**Surface energy, mean nearest-neighbour distance and density of states near the Fermi level of films that contain antimony**

For 8 films that contain antimony we now have surface energy, mean nearest-neighbour distance and density of states near the Fermi level, calculated at the PBE level in Quantum ESPRESSO. They are all in the table.

| crystal | crystal structure | film | surface energy (J/m²) | mean nearest-neighbour distance (Å) | DOS within 0.2 eV of the Fermi level (states/eV per atom) |
|---|---|---|---|---|---|
| CaSb2(010) | P2_1/m | 10.7 Å | 0.55 | 3.04 | 0.6 |
| InSb(010) | Pmmn | 6.1 Å | 0.25 | 2.98 | 0.7 |
| Nb5Sb4(001) | I4/m | 5.4 Å | 1.45 | 2.76 | 0.8 |
| TiFeSb4(100) | I422 | 10.0 Å | 0.59 | 2.72 | 0.7 |
| CrSb(10-10) | NiAs type | 7.0 Å | 0.91 | 2.72 | 0.4 |
| Al2Ni3Sb2(010) | Cm | 5.9 Å | 1.11 | 2.48 | 0.6 |
| MnCoSb(110) | half-Heusler | 10.3 Å | 1.38 | 2.47 | 0.8 |
| Ti4InSbC2(11-20) | P-6m2 | 8.0 Å | 1.83 | 2.27 | 0.6 |

The mean nearest-neighbour distance runs from 2.27 Å for Ti4InSbC2(11-20) up to 3.04 Å for CaSb2(010). On the whole, crystals with a larger mean nearest-neighbour distance have a lower surface energy, though not every pair follows this. Not every pair follows it. For Nb5Sb4(001) the mean nearest-neighbour distance is 2.76 Å and for Al2Ni3Sb2(010) it is 2.48 Å, but the surface energy of Nb5Sb4(001) (1.45 J/m²) is higher than that of Al2Ni3Sb2(010) (1.11 J/m²).